**Crystals of space group Cmmm compared by longitudinal speed of sound and maximum zone-centre phonon frequency without LO shift**

Below you'll find longitudinal speed of sound and maximum zone-centre phonon frequency without LO shift for 14 crystals of space group Cmmm. These are calculated values (PET-OMAD-S, run in UPET). The mean atomic mass isn't a calculated result. It follows directly from the formula.

```
crystal   mean atomic mass (u)  longitudinal speed of sound (km/s)  max. phonon at Γ, no LO shift (cm⁻¹)
Ti4Al3Ga                 42.77                                6.53                                329.48
TiMoS4                   45.34                                6.12                                433.87
Al3Ag                    47.20                                5.18                                304.31
ScWO4                    48.80                                6.89                                814.44
Zr4C3O                   52.12                                7.48                                635.00
TaSbO5                   54.67                                6.48                               1019.03
ReW2O9                   58.16                                7.16                                929.76
WSnO4                    61.09                                6.13                                652.37
W2MoS9                   62.68                                5.59                                454.14
Al3PtRh2                 80.31                                5.59                                333.18
Ta3WS8                   81.93                                4.96                                459.80
VMo3                     84.70                                6.06                                272.61
TiTa                    114.41                                3.72                                186.96
Ta5Mo                   166.78                                3.92                                207.28
```

At the top end for longitudinal speed of sound is Zr4C3O with 7.48 km/s. At the bottom is TiTa with 3.72 km/s. Broadly, the crystals with a higher longitudinal speed of sound are the ones with a higher maximum zone-centre phonon frequency without LO shift, though there are exceptions. One exception is Ti4Al3Ga compared with Ta3WS8: the longitudinal speed of sound of Ti4Al3Ga is higher (6.53 km/s against 4.96 km/s), but its maximum zone-centre phonon frequency without LO shift is lower, at 329.48 cm⁻¹ against 459.80 cm⁻¹.